Net spin moment per atom, degree of spin polarisation near the Fermi level and density of states near the Fermi level in crystals of space group C2/m, calculated values

Each row gives one of 8 crystals of space group C2/m, with the net spin moment per atom, degree of spin polarisation near the Fermi level and density of states near the Fermi level calculated with LDA (VWN) in FLEUR. All structures come from an earlier relaxation with PBE.

```
crystal     net moment per atom (μB)  degree of spin polarisation (%)  DOS within 0.2 eV of the Fermi level (states/eV per atom)
Fe2CoNi4Pd                      1.27                            59.83                                                      0.807
ZrRuPb2O6                       0.20                            71.67                                                      0.343
FeRuSb2O6                       0.42                            30.72                                                      0.765
Sr2ZrRuO6                       0.20                            81.11                                                      0.303
FeRuBi2O6                       0.45                            33.27                                                      0.696
MnFe2Co                         1.97                            33.42                                                      1.214
Fe7Ni                           2.16                             0.49                                                      1.034
Co6Pd                           1.47                            72.97                                                      1.153
```

Crystals with a larger net spin moment per atom tend to have a higher density of states near the Fermi level, though not in every case. FeRuBi2O6 runs against this: its net spin moment per atom is larger than that of FeRuSb2O6 (0.45 μB against 0.42 μB), yet its density of states near the Fermi level is lower (0.696 states/eV per atom against 0.765 states/eV per atom). For the 4 crystals that contain oxygen, the mean net spin moment per atom comes to 0.32 μB. For the others it comes to 1.72 μB.